**A comparison of maximum zone-centre phonon frequency without LO shift, mean nearest-neighbour distance, bulk modulus and Young's modulus across crystals of space group Cm**

The table below collects the maximum zone-centre phonon frequency without LO shift, mean nearest-neighbour distance, bulk modulus and Young's modulus of 8 crystals of space group Cm, all of which were calculated with MACE-MPA-0 in MACE 0.3.16.

```
crystal,"max. phonon at Γ, no LO shift (cm⁻¹)",mean nearest-neighbour distance (Å),bulk modulus (GPa),Young's modulus (GPa)
MgZn5Te6,254,2.695,44.4,49.8
AlGa2InBi3As,255,2.663,40.6,40.0
V5P4Br4,303,2.404,27.4,45.8
TiNb2MoC2,588,2.143,216.8,170.2
MgSn5O6,510,2.142,40.5,35.2
MgCo5O6,490,1.995,153.9,141.6
Zn2CuO3,500,1.985,123.2,78.8
Zn6Al3GaO12,741,1.953,162.7,143.6
```

The largest mean nearest-neighbour distance in the table is found for MgZn5Te6, namely 2.695 Å, and the smallest for Zn6Al3GaO12, namely 1.953 Å. The mean nearest-neighbour distance and the maximum zone-centre phonon frequency without LO shift tend to run in opposite directions here: a larger mean nearest-neighbour distance usually goes together with a lower maximum zone-centre phonon frequency without LO shift. TiNb2MoC2 runs against this tendency: its mean nearest-neighbour distance of 2.143 Å is larger than that of MgCo5O6 (1.995 Å), yet its maximum zone-centre phonon frequency without LO shift, 588 cm⁻¹, is higher than the 490 cm⁻¹ found for MgCo5O6.